Each row gives the calculated net spin moment per atom, density and formation energy of one of 9 crystals of space group C2/m (PBEsol, VASP).

```
crystal       net moment per atom (μB)  density (g/cm³)  formation energy (eV/atom)
FeCo2Pt                            1.6           12.505                       0.093
MnCoPd2                            1.5           10.107                       0.066
MnSb4                              0.4            6.952                       0.064
Mn2NiIr                            0.0           12.609                      −0.070
CoNiO2                             0.0            7.026                      −0.651
MgCu6O7                            0.1            6.698                      −0.821
Mg2TiMnPt2O8                       0.3            6.603                      −1.778
Zr5VN6                             0.1            7.184                      −1.793
MgFeO2                             0.0            4.922                      −1.808
```

Mn2NiIr has the highest density in the table, 12.609 g/cm³, and MgFeO2 the lowest, 4.922 g/cm³. In most pairs of crystals, the one with the higher density also has the higher formation energy. Mn2NiIr goes against this: its density is higher than that of MnCoPd2 (12.609 g/cm³ against 10.107 g/cm³), yet its formation energy is lower (−0.070 eV/atom against 0.066 eV/atom). Zr5VN6 is another exception: its density is higher than that of MnSb4 (7.184 g/cm³ against 6.952 g/cm³), yet its formation energy of −1.793 eV/atom is lower than the 0.064 eV/atom of MnSb4. Averaged over the 4 crystals that contain oxygen, the density is 6.312 g/cm³, against 9.871 g/cm³ for the remainder. Similar in density, at 6.698 g/cm³ and 6.603 g/cm³, MgCu6O7 and Mg2TiMnPt2O8 differ clearly in formation energy, at −0.821 eV/atom and −1.778 eV/atom.